**Results for crystals that contain titanium: formation energy and density**

The following table lists 7 crystals that contain titanium together with their formation energy and density, values that were obtained from PBEsol calculations carried out in VASP 6.6.1.

| crystal | structure | formation energy (eV/atom) | density (g/cm³) |
|---|---|---|---|
| Zr2TiO6 | Immm | -3.290 | 5.9 |
| TiCo8Mo3 | P-4m2 | -0.081 | 9.6 |
| TiGaCu2 | Heusler | -0.271 | 7.8 |
| HfTi2B6 | R-3m | -1.089 | 7.0 |
| Ti2TaVSi8 | C222 | -0.620 | 5.6 |
| TiCr2 | P6_3/mmc | -0.097 | 6.5 |
| HfTi | CsCl type | 0.129 | 10.0 |

On the whole, crystals with a higher density also tend to have a higher formation energy, although the tendency is not without exceptions. An exception can be seen in Zr2TiO6 compared with Ti2TaVSi8, since Zr2TiO6 has a higher density (5.9 g/cm³ as opposed to 5.6 g/cm³) but a lower formation energy (-3.290 eV/atom as opposed to -0.620 eV/atom). Of all the crystals listed, HfTi shows the highest formation energy (0.129 eV/atom), while the lowest formation energy belongs to Zr2TiO6 (-3.290 eV/atom).